The formation energy and mean nearest-neighbour distance of 12 crystals of four elements were calculated with PBEsol in VASP and are listed below. The column of mean atomic mass is derived from the formula alone.

| crystal | structure | mean atomic mass (u) | formation energy (eV/atom) | mean nearest-neighbour distance (Å) |
|---|---|---|---|---|
| La2InSi2Pb | Imm2 | 109.3 | −0.443 | 2.820 |
| HfTa2PbSe8 | Cm | 114.9 | −0.597 | 2.488 |
| MgCdHgTe3 | C222 | 120.0 | −0.441 | 2.800 |
| TaNbV2O8 | P-4m2 | 42.0 | −2.603 | 1.972 |
| NbFeSn2O6 | P4/mmm | 48.2 | −1.709 | 2.080 |
| InBSbAs | Pmm2 | 80.6 | 0.298 | 2.278 |
| CsSeCN | Pnma | 59.5 | −0.341 | 1.832 |
| Na10In2Se7S | Pm | 52.2 | −0.974 | 2.711 |
| ScNbInC | P-6m2 | 66.2 | −0.611 | 2.422 |
| BaZr2SnO6 | P4/mmm | 53.4 | −2.905 | 2.246 |
| Rb2Sn2Pb2O7 | P-3 | 71.9 | −1.473 | 2.142 |
| Sc2GeTe2Se2 | R-3m | 82.2 | −0.544 | 2.658 |

In most cases, the crystal with the higher formation energy also has the higher mean atomic mass. An exception: the formation energy of CsSeCN is higher than that of HfTa2PbSe8 (−0.341 eV/atom against −0.597 eV/atom), but its mean atomic mass is lower (59.5 u against 114.9 u). The 4 crystals that contain oxygen have a mean formation energy of −2.172 eV/atom, the others one of −0.457 eV/atom.